Using VASP 6.6.1 with r2SCAN, we calculated the volume per atom and formation energy of 8 crystals of three elements. The results are tabulated here.

| crystal | structure | volume per atom (Å³) | formation energy (eV/atom) |
|---|---|---|---|
| CuBiCl4 | R-3m | 24.0 | -0.7252 |
| Hg7SeS6 | Imm2 | 26.6 | -0.1994 |
| CsK2P | Heusler | 33.6 | -0.3122 |
| Ti2TaSi6 | C222 | 14.1 | -0.5035 |
| NaAgO | half-Heusler | 14.6 | -0.6506 |
| KZn4As3 | P4/mmm | 21.7 | -0.3853 |
| ZrNbO4 | Pmmm | 12.4 | -3.2169 |
| La2MgO4 | I4/mmm | 13.5 | -3.5114 |

We find the smallest volume per atom for ZrNbO4, 12.4 Å³, and the largest for CsK2P, 33.6 Å³. A larger volume per atom mostly goes with a higher formation energy, though not in every case. This does not hold for CuBiCl4 and Ti2TaSi6: CuBiCl4 has the larger volume per atom (24.0 Å³ against 14.1 Å³), but its formation energy is lower (-0.7252 eV/atom against -0.5035 eV/atom).